### Elastic constant C13, isotopically pure lattice thermal conductivity at 300 K and Poisson's ratio of crystals that contain arsenic, as calculated

For 9 crystals that contain arsenic we calculated the elastic constant C13, isotopically pure lattice thermal conductivity at 300 K and Poisson's ratio with PET-OMat-S in UPET 0.3.1, and the table collects the results.

```
crystal,C13 (GPa),"lattice thermal conductivity at 300 K, single isotopes (W/(m K))",Poisson's ratio
CaMg2As2 (P-3m1),24.4,5.4,0.21
Al5SbAs3P (R3m),33.7,25.7,0.26
AlGa2As2P (I-4m2),47.1,34.4,0.24
GaIn2As3 (I-4m2),39.0,13.4,0.27
BAsO4 (I-4),44.0,43.9,0.18
Al4AsP3 (P3m1),35.9,44.0,0.26
In7As6P (R3m),26.2,17.6,0.27
Al4SbAs2P (R3m),33.9,27.0,0.26
Al3As2P (I-4m2),52.8,45.3,0.26
```

The elastic constant C13 and the isotopically pure lattice thermal conductivity at 300 K mostly go up together here. Where the elastic constant C13 is higher, the isotopically pure lattice thermal conductivity at 300 K is usually higher too. AlGa2As2P and Al4AsP3 go against the trend. AlGa2As2P has the higher elastic constant C13 of the two (47.1 GPa versus 35.9 GPa), but its isotopically pure lattice thermal conductivity at 300 K of 34.4 W/(m K) is lower than the 44.0 W/(m K) we get for Al4AsP3. Of all the crystals here, Al3As2P has the highest elastic constant C13, at 52.8 GPa, and CaMg2As2 has the lowest, at 24.4 GPa.